A computational survey of density of states near the Fermi level and Fermi velocity in crystals of three elements

This table collects WC results for the density of states near the Fermi level and Fermi velocity of 8 crystals of three elements. I performed the calculations with GPAW. For the crystal structures, I relied on a prior relaxation performed with PBEsol. Note on the mass column: these values follow from the formulas and were not computed.

```
crystal                DOS within 0.2 eV of the Fermi level (states/eV per atom)  mean Fermi velocity (×10⁵ m/s)  mean atomic mass (u)
AlGaAu (half-Heusler)                                                      0.280                            12.0                  97.9
Hg2AsI (P3m1)                                                              0.297                             6.7                 150.8
InHgO2 (R-3m)                                                              0.392                             3.5                  86.9
VWN2 (Pmm2)                                                                0.458                             4.0                  65.7
TiSnO (P3m1)                                                               0.471                             4.0                  60.9
MnHgTe2 (P-3m1)                                                            0.493                             3.7                 127.7
Fe2NiPt (Pmm2)                                                             0.893                             2.9                  91.4
CuAgPt2 (Heusler)                                                          0.999                             3.0                 140.4
```

As a rule, though not without exceptions, the crystals with a higher density of states near the Fermi level are those whose Fermi velocity is lower. An exception is found for TiSnO and InHgO2: the density of states near the Fermi level of TiSnO is higher (0.471 states/eV per atom against 0.392 states/eV per atom), yet its Fermi velocity is higher (4.0 ×10⁵ m/s against 3.5 ×10⁵ m/s). The 3 crystals that contain mercury have a mean density of states near the Fermi level of 0.394 states/eV per atom, against 0.620 states/eV per atom for the rest.